What you see in the table are the minimum direct gap, effective hole mass and effective electron mass of 8 crystals of four elements, calculated with r2SCAN+D3(BJ) using GPAW. Before any of this, the structures had already been relaxed with PBE. Unlike the other columns, the mean atomic mass is fixed by the formula alone.

```
crystal     structure  mean atomic mass (u)  minimum direct gap (eV)  hole mass (mₑ)  electron mass (mₑ)
Zn2CdHgS4        P3m1                 71.50                     1.10             0.4               0.141
Al4GaInSb6       P3m1                 85.25                     0.49             0.2               0.069
CaZn2TeS2        Imm2                 60.43                     1.26             0.8               0.229
Zn2CdTeS2        Imm2                 72.48                     1.06             0.6               0.138
MgZn2TeS2        Imm2                 57.80                     1.74             0.6               0.195
ZnBeTeSe         P3m1                 70.24                     1.80             0.4               0.173
Zn2BeTeS2        Imm2                 55.25                     1.84             0.5               0.242
AlGaInAs3          Cm                 72.72                     0.73             0.2               0.059
```

- If you sort by mean atomic mass, the effective electron mass tends to drop as you go along. It is a tendency, not a strict rule.
- One pair that breaks the pattern is Al4GaInSb6 and AlGaInAs3. The mean atomic mass of Al4GaInSb6 is 85.25 u and that of AlGaInAs3 is 72.72 u, yet the effective electron mass of Al4GaInSb6, 0.069 mₑ, is larger than the 0.059 mₑ of AlGaInAs3.
- If you scan the effective electron mass column, the top value belongs to Zn2BeTeS2 with 0.242 mₑ and the bottom value to AlGaInAs3 with 0.059 mₑ.